Table of computed density and mean nearest-neighbour distance for crystals that contain molybdenum

Listed below are 14 crystals that contain molybdenum together with their density and mean nearest-neighbour distance. These quantities were computed with PBE, and the calculations were run in VASP. Unlike the other quantities, the mean atomic mass is determined by the formula alone and was not calculated.

\begin{tabular}{lrrr}
\hline
crystal & density (g/cm³) & mean nearest-neighbour distance (Å) & mean atomic mass (u) \\
\hline
Nb3W2Mo (P3m1) & 12.160 & 2.787 & 123.7 \\
TaNb2WMo (Amm2) & 12.523 & 2.773 & 129.3 \\
W3Mo5 (Im-3m) & 13.431 & 2.746 & 128.9 \\
Nb2Ru9Mo (P4/mmm) & 11.302 & 2.721 & 99.3 \\
Al5CuWMo (P4/mmm) & 6.717 & 2.677 & 59.8 \\
MoGe2 (Pnma) & 8.321 & 2.608 & 80.4 \\
W2MoSi6 (Fmmm) & 8.545 & 2.607 & 70.2 \\
MoTe2Se9 (Cmmm) & 3.844 & 2.545 & 88.5 \\
Ta4NbMoC2N4 (P3m1) & 12.518 & 2.217 & 82.7 \\
TiMo2C3 (P-6m2) & 7.262 & 2.179 & 46.0 \\
Ta3Mo3N4 (P4mm) & 12.536 & 2.178 & 88.7 \\
MnMoN (I4\_1md) & 8.256 & 2.051 & 55.0 \\
WMo3O8 (Cmmm) & 7.379 & 1.990 & 50.0 \\
MoS2O9 (P4/mmm) & 3.581 & 1.753 & 25.3 \\
\hline
\end{tabular}

The mean nearest-neighbour distance ranges from 1.753 Å for MoS2O9 to 2.787 Å for Nb3W2Mo. As a rule, though with some deviations, the crystals whose mean nearest-neighbour distance is larger are also those whose mean atomic mass is higher. One deviation concerns Al5CuWMo and Ta3Mo3N4. The mean nearest-neighbour distance is larger for Al5CuWMo, at 2.677 Å against 2.178 Å, but the mean atomic mass of Al5CuWMo, 59.8 u, is lower than that of Ta3Mo3N4, 88.7 u. Volumes obtained with PBE are generally a little larger than measured values, so that the densities are somewhat underestimated.